The following table covers 10 crystals of three elements and gives their band gaps as calculated with LDA in GPAW 26.7.0. We relax all structures with HSE06 before these calculations. Unlike the other columns, the mean atomic mass follows from the formula rather than from the calculations.

| crystal | structure | band gap (eV) | mean atomic mass (u) |
|---|---|---|---|
| Si2N2O | Cmc2_1 | 5.17 | 20 |
| Zn2GeO4 | I-42d | 1.90 | 38 |
| BaMoO4 | I4_1/a | 4.08 | 50 |
| CdCN2 | R-3m | 2.17 | 38 |
| ScCuS2 | R-3m | 1.07 | 43 |
| VAg3Te4 | P-43m | 0.30 | 111 |
| Ca4Bi2O | I4/mmm | 0.79 | 85 |
| B2SbAs | P3m1 | 0.64 | 55 |
| GaAgO2 | P6_3/mmc | 0.67 | 52 |
| Sr2SnO4 | Cmce | 2.96 | 51 |

Si2N2O has the largest band gap in the table, at 5.17 eV, and VAg3Te4 the smallest, at 0.30 eV. Crystals with a larger band gap mostly have a lower mean atomic mass. Compare BaMoO4 and Zn2GeO4. The band gap of BaMoO4 is larger, 4.08 eV against 1.90 eV, yet its mean atomic mass of 50 u is higher than the 38 u of Zn2GeO4. The pair of Sr2SnO4 and ScCuS2 likewise runs against the trend. Although Sr2SnO4 has a larger band gap (2.96 eV, against 1.07 eV), its mean atomic mass is higher, at 51 u compared with 43 u for ScCuS2. The 6 crystals that contain oxygen have a mean band gap of 2.60 eV, the others 1.04 eV.